**Calculated volume per atom and minimum direct gap of crystals that contain germanium**

For 6 crystals that contain germanium, the table gives the volume per atom and minimum direct gap as calculated with PW91 in VASP. The mean atomic mass is not a result of the calculations but follows from the formula.

| crystal | structure | volume per atom (Å³) | minimum direct gap (eV) | mean atomic mass (u) |
|---|---|---|---|---|
| Hf5GeN8 | F-43m | 12.842 | 0.7 | 76.9 |
| GeO2 | rutile | 9.866 | 1.1 | 34.9 |
| SiGe | Pmma | 22.109 | 0.6 | 50.4 |
| Si3Ge | P3m1 | 21.231 | 0.6 | 39.2 |
| Ge3N4 | Fd-3m | 10.429 | 1.7 | 39.1 |
| SiGeO4 | Cmmm | 8.919 | 2.6 | 27.5 |

Where the minimum direct gap is larger, the volume per atom is mostly smaller. An exception is Ge3N4: its minimum direct gap is larger than that of GeO2 (1.7 eV against 1.1 eV), yet its volume per atom is larger (10.429 Å³ against 9.866 Å³).